### Computed electron affinity, ionisation energy and minimum direct gap for films with (110) faces

We calculated the electron affinity, ionisation energy and minimum direct gap of 11 films with (110) faces with revTPSS in VASP and list the results below. Before these calculations, the geometries were relaxed with PBE.

```
crystal         crystal structure                     film  electron affinity (eV)  ionisation energy (eV)  minimum direct gap (eV)
HfC(110)              zinc blende                   10.7 Å                    2.89                    3.14                      0.4
TiPtSi(110)          half-Heusler                   10.4 Å                    3.99                    4.16                      0.2
YSc2GaN4(110)                   –  10 Å, Ga at the surface                    4.42                    4.71                      0.3
PbSe(110)               rock salt                    8.8 Å                    3.48                    4.72                      1.3
SiGe(110)             zinc blende          4.0 Å, H-capped                    2.90                    5.10                      2.2
InP(110)              zinc blende                   10.5 Å                    4.07                    5.18                      1.2
LiInTe2(110)                I-42d                   13.8 Å                    3.89                    5.69                      1.8
LiNO2(110)                   Imm2                   13.9 Å                    3.99                    6.32                      2.3
MgCO3(110)                   Pnma                    7.0 Å                    2.41                    6.50                      4.1
BaSrCl2F2(110)               Imma                    8.6 Å                    1.09                    6.54                      5.5
BN(110)               zinc blende                    9.0 Å                    4.30                    6.65                      2.8
```

No crystal in the table exceeds BaSrCl2F2(110) in minimum direct gap, at 5.5 eV, and none falls below TiPtSi(110), at 0.2 eV. Crystals with a higher ionisation energy tend to have a larger minimum direct gap as well. One departure from this trend concerns TiPtSi(110) and HfC(110). Although the ionisation energy of TiPtSi(110) is higher (4.16 eV versus 3.14 eV), its minimum direct gap is smaller (0.2 eV versus 0.4 eV). The ionisation energy is 6.54 eV for BaSrCl2F2(110) and 6.65 eV for BN(110), nearly equal, whereas the minimum direct gap is clearly different at 5.5 eV and 2.8 eV respectively.